Computed minimum direct gaps of crystals of space group P3m1

For 13 crystals of space group P3m1, the minimum direct gaps were calculated at the PBEsol+D3 level in SIESTA 5.4.2. The results are tabulated below. Structural relaxation had been done separately, with r2SCAN. The mean atomic mass column was taken from the formula, not from the calculations.

| crystal | minimum direct gap (eV) | mean atomic mass (u) |
|---|---|---|
| ZnS | 2.268 | 48.72 |
| GaAlAs2 | 0.952 | 61.64 |
| GaAlSb2 | 0.320 | 85.06 |
| GeC | 3.194 | 42.32 |
| GaAlP2 | 1.487 | 39.66 |
| GaIn2P3 | 0.619 | 65.38 |
| Zn2SeS | 1.686 | 60.45 |
| GaSiCN | 2.909 | 30.96 |
| GaAlN2 | 2.517 | 31.18 |
| AlSiCN | 4.279 | 20.27 |
| InSiCN | 1.627 | 42.23 |
| Ga5InN6 | 0.872 | 45.62 |
| Ga5InP6 | 0.876 | 54.11 |

AlSiCN came out with the largest minimum direct gap, 4.279 eV. At the other end, GaAlSb2 gave 0.320 eV. In most cases, the crystals with the higher mean atomic mass showed the smaller minimum direct gap. Against the tendency, ZnS shows a higher mean atomic mass than GaAlP2 (48.72 u vs. 39.66 u), while its minimum direct gap is larger (2.268 eV vs. 1.487 eV).

It was not determined here whether each crystal could actually be produced. Some existed only as calculated structures.